I ran 13 crystals of two elements through the unnamed plane-wave code at the PBEsol level. The table gives their Poisson's ratio, electron–phonon coupling constant, minimum optical phonon frequency and electron mean free path at 300 K.

| crystal | Poisson's ratio | electron–phonon coupling λ | min. optical phonon at Γ (cm⁻¹) | electron mean free path at 300 K (nm) |
|---|---|---|---|---|
| V5Ru (Cmmm) | 0.37 | 0.506 | 156 | 5.5 |
| NiRu2 (P-62m) | 0.31 | 0.492 | 180 | 3.3 |
| Cu2Ru (Immm) | 0.36 | 0.415 | 151 | 5.4 |
| NbMo (Cmme) | 0.33 | 0.338 | 108 | 11.9 |
| CuSn (NiAs type) | 0.31 | 0.319 | 116 | 17.0 |
| TiMo2 (I4/mmm) | 0.30 | 0.317 | 223 | 9.7 |
| TaMo7 (P4/mmm) | 0.30 | 0.308 | 136 | 14.1 |
| Nb2Mo3 (R-3m) | 0.32 | 0.288 | 199 | 15.6 |
| NbMo3 (Cmmm) | 0.31 | 0.287 | 109 | 16.5 |
| AlPd7 (Fm-3m) | 0.36 | 0.280 | 65 | 6.7 |
| CuAg (WC type) | 0.36 | 0.217 | 95 | 24.5 |
| CuAg7 (Fm-3m) | 0.35 | 0.146 | 59 | 40.8 |
| AgAu (P4/mmm) | 0.39 | 0.144 | 101 | 42.1 |

TiMo2 has the highest minimum optical phonon frequency, at 223 cm⁻¹. CuAg7 has the lowest, at 59 cm⁻¹. If you sort by minimum optical phonon frequency, the electron–phonon coupling constant mostly rises along with it. A higher minimum optical phonon frequency tends to mean a larger electron–phonon coupling constant. Nb2Mo3 and NbMo go against this. Nb2Mo3 has the higher minimum optical phonon frequency of the two (199 cm⁻¹ against 108 cm⁻¹), but its electron–phonon coupling constant is smaller: 0.288 against 0.338. Likewise for TiMo2 and V5Ru. For TiMo2 the minimum optical phonon frequency is 223 cm⁻¹, for V5Ru it is 156 cm⁻¹. So TiMo2 has the higher minimum optical phonon frequency. But the electron–phonon coupling constant of TiMo2 (0.317) is smaller than that of V5Ru (0.506). Of these crystals, 3 contain silver. Their mean minimum optical phonon frequency is 85 cm⁻¹, against 144 cm⁻¹ for the rest.